### Calculated work function and density of states near the Fermi level for films that contain tin

Calculations with LDA in SIESTA gave the work function and density of states near the Fermi level of 7 films that contain tin shown in the table. Crystal structures were relaxed with r2SCAN before these calculations.

```
crystal          crystal structure    film  work function (eV)  DOS within 0.2 eV of the Fermi level (states/eV per atom)
Ti3Sn(10-11)              P6_3/mmc   3.4 Å                 3.4                                                       1.60
Mg3Sn(0001)               P6_3/mmc  10.3 Å                 3.5                                                       0.34
CuAuSn2(11-20)                P312  11.0 Å                 4.4                                                       0.44
Ni3Sn4(001)                   C2/m   5.0 Å                 4.4                                                       0.72
CuAuSnBi(11-20)               P3m1   4.4 Å                 4.5                                                       0.35
NiCuAgSn(010)               P2_1/m   8.6 Å                 4.7                                                       0.47
Cu3Sn(100)                    Pmmn   4.3 Å                 4.7                                                       0.53
```

In this table, work function does not follow density of states near the Fermi level in any clear way. Mean density of states near the Fermi level: 0.45 states/eV per atom for the 4 crystals that contain copper, 0.89 states/eV per atom for the rest.